## Results for selenium vacancies: maximum shift of a host atom and gap between filled and empty levels

Here we have 11 selenium vacancies. Their maximum shift of a host atom and gap between filled and empty levels were computed with PBEsol, using VASP 6.6.1.

| crystal | crystal structure | defect | max. shift of a host atom (Å) | gap between filled and empty levels (eV) |
|---|---|---|---|---|
| Na2Li2TeSe | R3m | Se vacancy, cell of 23 atoms | 0.447 | 0.577 |
| Zn6Te3Se2S | Pm | Se vacancy (site 1 of 2), cell of 23 atoms | 0.791 | 1.095 |
| Al2GaInSe6 | Pm | Se vacancy (site 2 of 6), cell of 29 atoms | 0.607 | 0.961 |
| Sb4Te3Se2S | – | Se vacancy (3-fold site), sheet, cell of 19 atoms | 0.120 | 0.145 |
| Zn3SeS2 | P3m1 | Se vacancy (site 1 of 2), cell of 35 atoms | 0.533 | 1.409 |
| Sn3Pb5Se8 | P2/m | Se vacancy (site 3 of 5), cell of 31 atoms | 0.350 | 0.000 |
| Sn4Se5S3 | Cm | Se vacancy (site 1 of 3), cell of 23 atoms | 0.560 | 0.040 |
| Sn3TeSe2 | P-3m1 | Se vacancy, cell of 23 atoms | 0.164 | 0.000 |
| Ti3SnSe8 | – | Se vacancy (next to 3 Ti), sheet, cell of 35 atoms | 0.474 | 0.000 |
| CdHgSeS | R3m | Se vacancy, cell of 27 atoms | 0.731 | 0.993 |
| K6MnSe4 | P6_3mc | Se vacancy (7-fold site), cell of 43 atoms | 0.128 | 0.000 |

If we split the table, the 4 crystals that contain tin average 0.010 eV in gap between filled and empty levels, the remaining ones 0.740 eV. There is a clear tendency in the table for a larger maximum shift of a host atom to come with a larger gap between filled and empty levels. The tendency does not hold for the Se vacancy in Ti3SnSe8 compared with the Se vacancy in Sb4Te3Se2S. Although the maximum shift of a host atom of the Se vacancy in Ti3SnSe8 is larger, at 0.474 Å against 0.120 Å, its gap between filled and empty levels of 0.000 eV is smaller than the 0.145 eV of the Se vacancy in Sb4Te3Se2S.